Calculated band gap and surface energy of films with (110) faces that contain fluorine

Listed below are 12 films with (110) faces that contain fluorine with their band gap and surface energy, as computed with PBE in VASP.

```
crystal         crystal structure    film  band gap (eV)  surface energy (J/m²)
LaTaN2F2(110)              Cmc2_1   3.7 Å            2.6                  0.139
CaHF(110)            half-Heusler  11.6 Å            3.9                  0.539
CsRbGeF6(110)               F-43m   6.4 Å            6.0                  0.121
Cs2ScInF6(110)              Fm-3m  10.0 Å            3.0                  0.172
CsKF2(110)                 P4/mmm   5.8 Å            4.3                  0.089
Na4H3F(110)                P4/mmm  12.0 Å            3.5                  0.210
BaSrCl2F2(110)               Imma   8.6 Å            5.1                  0.362
K2SiF6(110)                 Fm-3m   5.8 Å            6.7                  0.168
PtF4(110)                    Fdd2  13.5 Å            0.0                  0.615
LiAgF2(110)                 I-42d   3.7 Å            2.9                  0.182
Cs2GaAgF6(110)              Fm-3m  12.7 Å            2.7                  0.281
LiF(110)                rock salt  12.9 Å            6.1                  0.746
```

The values show no systematic dependence of the band gap on the surface energy.